# Status of the mean nearest-neighbour distance and surface energy calculations for films that contain gallium

Below are the mean nearest-neighbour distance and surface energy for 9 films that contain gallium. I obtained every value from PET-OMAD-S+D3(BJ) calculations run in UPET.

```
crystal	crystal structure	film	mean nearest-neighbour distance (Å)	surface energy (J/m²)
Sc3Ga2N5(100)	C2/m	4.5 Å	1.97	3.475
Ga3InN4(010)	Cm	8.2 Å	1.92	1.988
GaBPN(11-20)	R3m	8.0 Å	1.71	1.856
GaAlP2(11-20)	P3m1	11.5 Å	2.32	1.164
Ga2BSbAs2(11-20)	P3m1	5.8 Å	2.26	1.019
Al2GaAs3(11-20)	P3m1	10.1 Å	2.42	1.019
Ga3In2P5(11-20)	R3m	7.9 Å	2.38	1.010
AlGaInAs3(010)	Imm2	10.3 Å	2.47	0.907
GaAlSb2(11-20)	R3m	6.5 Å	2.63	0.820
```

The mean nearest-neighbour distance ranges from 1.71 Å for GaBPN(11-20) to 2.63 Å for GaAlSb2(11-20). As far as I can see, the surface energy tends to run against the mean nearest-neighbour distance: where the mean nearest-neighbour distance is larger, the surface energy is usually lower. The trend does not hold for Sc3Ga2N5(100) and GaBPN(11-20). Although the mean nearest-neighbour distance of Sc3Ga2N5(100) is larger (1.97 Å compared with 1.71 Å), its surface energy of 3.475 J/m² is higher than the 1.856 J/m² of GaBPN(11-20).